The bulk modulus and shear modulus of 15 crystals that contain calcium are listed below. They were computed with VASP 6.6.1, using PBEsol.

| crystal | structure | bulk modulus (GPa) | shear modulus (GPa) |
|---|---|---|---|
| Ca2TeSe | P4/mmm | 45.15 | 28.99 |
| CaSO4 | F-43m | 47.87 | 5.37 |
| SrCa2Se3 | P-3m1 | 49.63 | 32.38 |
| Sr2CaBiN | P4/mmm | 50.84 | 42.19 |
| CaPb3Se4 | Pm-3m | 53.77 | 29.54 |
| Ca2MgPd2 | Immm | 60.36 | 26.50 |
| CaPdTe | I4_1md | 67.42 | 17.69 |
| Sr3CaF8 | Pm-3m | 76.44 | 35.56 |
| CaPbF4 | R-3m | 81.14 | 28.52 |
| CaPd2 | cubic Laves | 109.30 | 44.23 |
| CaZrSeO2 | P4/mmm | 109.82 | 58.69 |
| Ca2CuO3 | Immm | 123.12 | 68.41 |
| CaZnO2 | I4_1/amd | 132.77 | 62.15 |
| CaSi2O5 | C2/c | 170.77 | 70.11 |
| CaTi2SnO6 | Fm-3m | 190.42 | 100.56 |

The shear modulus of CaTi2SnO6 is 100.56 GPa, the highest in the table. The shear modulus of CaSO4 is 5.37 GPa, the lowest. Crystals with a higher shear modulus mostly have a higher bulk modulus as well. There are exceptions.

Sr2CaBiN and CaPbF4 go against this tendency. The shear modulus of Sr2CaBiN is higher, 42.19 GPa against 28.52 GPa. Yet its bulk modulus is lower, 50.84 GPa against 81.14 GPa. Among the crystals, 6 contain oxygen. Their mean shear modulus is 60.88 GPa, against 31.73 GPa for the rest. These results say nothing about whether each crystal can be made. Some have so far only been described on paper.